### Single layers: energy above the bulk, mean nearest-neighbour distance and band gap

Below are the calculated energy above the bulk, mean nearest-neighbour distance and band gap of 19 single layers. The calculations used PBE+D3(BJ) as implemented in VASP 6.6.1.

| crystal | energy above the bulk (J/m²) | mean nearest-neighbour distance (Å) | band gap (eV) |
|---|---|---|---|
| ScNbPTe2 | 0.62 | 2.66 | 0.000 |
| LaCeTe6 | 0.53 | 3.17 | 0.000 |
| TaSnS4 | 0.40 | 2.49 | 0.000 |
| ZnSiCS | 0.51 | 1.96 | 0.000 |
| ZrTiTe2Se2 | 0.53 | 2.66 | 0.000 |
| SbP2 | 0.93 | 2.39 | 0.000 |
| YNbSe4 | 0.49 | 2.63 | 0.000 |
| NbSnTe2Se2 | 0.48 | 2.69 | 0.000 |
| GaAsP2 | 0.81 | 2.33 | 0.289 |
| In2Sb2Te3S3 | 0.37 | 2.72 | 0.327 |
| SbAsP2 | 0.68 | 2.42 | 0.531 |
| ScSb3Te5Se | 0.46 | 2.86 | 0.712 |
| CdSnS2 | 0.35 | 2.55 | 0.909 |
| Zn2PI | 0.32 | 2.41 | 1.182 |
| ZnGa2S4 | 0.30 | 2.28 | 1.259 |
| InAgCl4 | 0.20 | 2.56 | 2.062 |
| ZrHfN2Cl2 | 0.29 | 2.33 | 2.097 |
| ZnSe | 0.38 | 2.52 | 2.332 |
| LiIO4 | 0.37 | 1.83 | 2.482 |

Crystals with a larger band gap tend to have a lower energy above the bulk, though not in every case. The comparison of SbAsP2 with TaSnS4 runs against the tendency: the band gap of SbAsP2 is larger (0.531 eV against 0.000 eV), whereas its energy above the bulk is higher (0.68 J/m² against 0.40 J/m²). Of the crystals in the table, 3 contain niobium. Their mean band gap is 0.000 eV, against 0.886 eV for the others.